Below are maximum atomic spin moment and density of states near the Fermi level for 9 manganese-doped crystals. All numbers come from PBE calculations run in VASP.

```
crystal	crystal structure	defect	max. spin moment of an atom (μB)	DOS within 0.4 eV of the Fermi level (states/eV per atom)
TaN	P6_3/mmc	Mn-doped, cell of 32 atoms	2.64	0.29
TiAu4	I4/m	Mn-doped, cell of 30 atoms	4.08	0.44
ScNb2VB4	Amm2	Mn-doped, cell of 32 atoms	1.32	0.47
NiCu3	Fm-3m	Mn-doped, cell of 32 atoms	3.64	0.52
NbCrW2P2	P4mm	Mn-doped, cell of 24 atoms	1.24	0.59
Ta4Co2N	Fd-3m	Mn-doped, cell of 28 atoms	0.75	0.96
FePt3	P4/mmm	Mn-doped, cell of 32 atoms	3.59	0.96
TaFe2	P6_3/mmc	Mn-doped, cell of 36 atoms	3.12	1.26
Ni	fcc	Mn-doped, cell of 27 atoms	3.19	1.46
```

The maximum atomic spin moment ranges from 0.75 μB for Mn-doped Ta4Co2N to 4.08 μB for Mn-doped TiAu4. Within this set, the density of states near the Fermi level cannot be read off from the maximum atomic spin moment.